Table of crystals that contain titanium with their effective hole mass and minimum direct gap

Calculations with revTPSS, run in VASP, provide the effective hole mass and minimum direct gap of the 6 crystals that contain titanium in the table below. We use crystal structures that LDA relaxed beforehand. Unlike the other columns, the mean atomic mass comes from the formula alone, not from the calculations.

```
crystal,mean atomic mass (u),hole mass (mₑ),minimum direct gap (eV)
HfTiPb2O6 (P4/mmm),73.68,0.4,1.668
TiSnPb2O6 (P4/mmm),67.70,0.5,1.867
ZrTiPb2O6 (P4/mmm),64.95,0.4,1.677
ZrTiSn2O6 (P4mm),47.25,0.4,1.665
ZrTiGe2O6 (P4mm),38.03,0.6,2.386
ZrTiGe2O6 (I4mm),38.03,0.6,2.478
```

Of all entries, ZrTiGe2O6 (I4mm) has the largest minimum direct gap, at 2.478 eV, and ZrTiSn2O6 the smallest minimum direct gap, at 1.665 eV. In most cases, a crystal with a larger minimum direct gap also shows a larger effective hole mass. If we average over the 3 crystals that contain lead, we obtain a minimum direct gap of 1.737 eV. The remaining crystals give 2.176 eV.